**Elastic constant C44 and elastic constant C13 across crystals of space group P-6m2**

Here are 12 crystals of space group P-6m2 with their elastic constant C44 and elastic constant C13. These values come from LDA calculations run in GPAW 26.7.0. The mean atomic mass isn't a calculated result. It follows directly from the chemical formula.

```
crystal     C44 (GPa)  mean atomic mass (u)  C13 (GPa)
HfTiN2         119.06                 63.59      148.1
Al3Rh           13.93                 45.96       71.1
NaNbSeS         44.33                 56.73       42.4
BaAgAs          26.58                106.71       26.8
Ba2AgAuBi2      25.35                166.24       25.6
MoTeSe          24.53                100.84       14.8
WMoSe4          21.45                 99.28       13.4
WMoSe2S2        21.18                 83.64       12.4
WMoS4           21.12                 68.01       11.5
BaNaAs           8.21                 78.41        9.6
B2PN            10.50                 16.65        2.1
BP               7.13                 20.89       -0.1
```

If you sort by elastic constant C44, HfTiN2 comes out on top with 119.06 GPa and BP at the bottom with 7.13 GPa. Elastic constant C44 and elastic constant C13 broadly move in the same direction in this set: a higher elastic constant C44 tends to come with a higher elastic constant C13. MoTeSe and Al3Rh go against the trend. The elastic constant C44 is higher for MoTeSe (24.53 GPa versus 13.93 GPa), but the elastic constant C13 of MoTeSe (14.8 GPa) is lower than that of Al3Rh (71.1 GPa).